Here are 9 crystals of space group I-4m2 that contain sulfur with their band gap and lattice parameter a, all calculated with PBEsol in ABINIT.

```
crystal    band gap (eV)   a (Å)
GeBi2S4             0.00  5.5459
ZrTiS4              0.00  4.9313
CdHg2S3             0.00  4.1470
Mg2CdS3             2.35  4.0493
Zn2HgSe2S           0.37  4.0122
Zn2CdSe2S           1.02  4.0032
MgZn2Se2S           1.82  3.9723
Zn2CdS3             1.57  3.8763
Be2CdS3             2.61  3.5841
```

Mg2CdS3 has a band gap of 2.35 eV and Zn2CdSe2S one of 1.02 eV, although their lattice parameter a is almost the same (4.0493 Å and 4.0032 Å). The lattice parameter a and the band gap mostly run against each other. A larger lattice parameter a usually comes with a smaller band gap. Against this tendency, Mg2CdS3 has a larger lattice parameter a than Zn2CdSe2S (4.0493 Å against 4.0032 Å) and yet a larger band gap (2.35 eV against 1.02 eV). The mean band gap is 1.51 eV among the crystals that contain cadmium (there are 5) and 0.55 eV among the others.